Below you'll find densities of states near the Fermi level for 19 crystals that contain lanthanum. These are calculated values. I used GPAW 26.7.0 with r2SCAN. The mean atomic mass isn't a calculated result. It follows from the formula.

```json
[
  {"crystal": "LaPt2", "structure": "cubic Laves", "DOS within 0.2 eV of the Fermi level (states/eV per atom)": 0.380, "mean atomic mass (u)": 176},
  {"crystal": "La2Ag3Pt3", "structure": "Amm2", "DOS within 0.2 eV of the Fermi level (states/eV per atom)": 0.457, "mean atomic mass (u)": 148},
  {"crystal": "LaCu3Pt2", "structure": "P6/mmm", "DOS within 0.2 eV of the Fermi level (states/eV per atom)": 0.270, "mean atomic mass (u)": 120},
  {"crystal": "LaYSb2", "structure": "P4/mmm", "DOS within 0.2 eV of the Fermi level (states/eV per atom)": 0.086, "mean atomic mass (u)": 118},
  {"crystal": "LaYMgOs", "structure": "F-43m", "DOS within 0.2 eV of the Fermi level (states/eV per atom)": 0.666, "mean atomic mass (u)": 111},
  {"crystal": "LaPd2As2", "structure": "I4/mmm", "DOS within 0.2 eV of the Fermi level (states/eV per atom)": 0.305, "mean atomic mass (u)": 100},
  {"crystal": "LaRh2Ge2", "structure": "I4/mmm", "DOS within 0.2 eV of the Fermi level (states/eV per atom)": 0.513, "mean atomic mass (u)": 98},
  {"crystal": "LaAlSe3", "structure": "cubic perovskite", "DOS within 0.2 eV of the Fermi level (states/eV per atom)": 0.155, "mean atomic mass (u)": 81},
  {"crystal": "CsLaPb2O6", "structure": "P4/mmm", "DOS within 0.2 eV of the Fermi level (states/eV per atom)": 0.223, "mean atomic mass (u)": 78},
  {"crystal": "LaYP2", "structure": "P4/mmm", "DOS within 0.2 eV of the Fermi level (states/eV per atom)": 0.054, "mean atomic mass (u)": 72},
  {"crystal": "LaAl3Pd2", "structure": "P6/mmm", "DOS within 0.2 eV of the Fermi level (states/eV per atom)": 0.436, "mean atomic mass (u)": 72},
  {"crystal": "LaFe5", "structure": "P6/mmm", "DOS within 0.2 eV of the Fermi level (states/eV per atom)": 0.833, "mean atomic mass (u)": 70},
  {"crystal": "LaMgNi4", "structure": "F-43m", "DOS within 0.2 eV of the Fermi level (states/eV per atom)": 0.907, "mean atomic mass (u)": 66},
  {"crystal": "Li2LaCd", "structure": "Heusler", "DOS within 0.2 eV of the Fermi level (states/eV per atom)": 1.047, "mean atomic mass (u)": 66},
  {"crystal": "LaCu2Si2", "structure": "I4/mmm", "DOS within 0.2 eV of the Fermi level (states/eV per atom)": 0.270, "mean atomic mass (u)": 64},
  {"crystal": "LaNbAlPbO6", "structure": "F-43m", "DOS within 0.2 eV of the Fermi level (states/eV per atom)": 0.533, "mean atomic mass (u)": 56},
  {"crystal": "LaMg3", "structure": "Fm-3m", "DOS within 0.2 eV of the Fermi level (states/eV per atom)": 0.459, "mean atomic mass (u)": 53},
  {"crystal": "Li2LaAl", "structure": "Heusler", "DOS within 0.2 eV of the Fermi level (states/eV per atom)": 0.280, "mean atomic mass (u)": 45},
  {"crystal": "LaYTi2O6", "structure": "P4/mmm", "DOS within 0.2 eV of the Fermi level (states/eV per atom)": 0.411, "mean atomic mass (u)": 42}
]
```

The highest density of states near the Fermi level in the table belongs to Li2LaCd (1.047 states/eV per atom). The lowest belongs to LaYP2 (0.054 states/eV per atom). I looked for a relation between density of states near the Fermi level and mean atomic mass. In this table there isn't a clear one. For LaMg3 the density of states near the Fermi level is 0.459 states/eV per atom, for La2Ag3Pt3 it is 0.457 states/eV per atom, so nearly the same. The mean atomic mass is 53 u for LaMg3 but 148 u for La2Ag3Pt3. I split the table. The 3 crystals that contain magnesium average 0.677 states/eV per atom in density of states near the Fermi level. The remaining ones average 0.391 states/eV per atom.